# Crystals of space group I4/m: lattice parameter a, elastic constant C33, elastic constant C11 and shear modulus

The following table covers 10 crystals of space group I4/m. Their lattice parameter a, elastic constant C33, elastic constant C11 and shear modulus are not measured values but results of PET-OMat-S+D3(BJ) calculations that I carried out with UPET.

| crystal | a (Å) | C33 (GPa) | C11 (GPa) | shear modulus (GPa) |
|---|---|---|---|---|
| Cs2SrZnBr6 | 7.843 | 35.68 | 33 | 7.6 |
| Cs2ZnPbBr6 | 7.833 | 36.99 | 33 | 7.2 |
| In2Te5 | 8.005 | 60.08 | 48 | 16.0 |
| Ga2Te5 | 7.903 | 62.53 | 50 | 19.7 |
| PF5 | 6.410 | 187.98 | 15 | 13.6 |
| AsF5 | 6.525 | 192.48 | 12 | 13.0 |
| BiF5 | 6.578 | 207.13 | 22 | 17.8 |
| NbF5 | 6.588 | 238.02 | 15 | 15.2 |
| TaF5 | 6.573 | 255.41 | 18 | 18.3 |
| Sc4InN5 | 7.142 | 372.93 | 376 | 139.1 |

As a tendency, the elastic constant C11 and the lattice parameter a rise together: the crystals whose elastic constant C11 is higher are mostly those whose lattice parameter a is larger. The tendency does not hold for Sc4InN5 and Cs2SrZnBr6. The elastic constant C11 is 376 GPa for Sc4InN5 and 33 GPa for Cs2SrZnBr6, so it is higher for Sc4InN5, whereas the lattice parameter a of Sc4InN5 (7.142 Å) is smaller than that of Cs2SrZnBr6 (7.843 Å). Of the crystals in the table, Sc4InN5 has the highest elastic constant C11 (376 GPa) and AsF5 the lowest (12 GPa).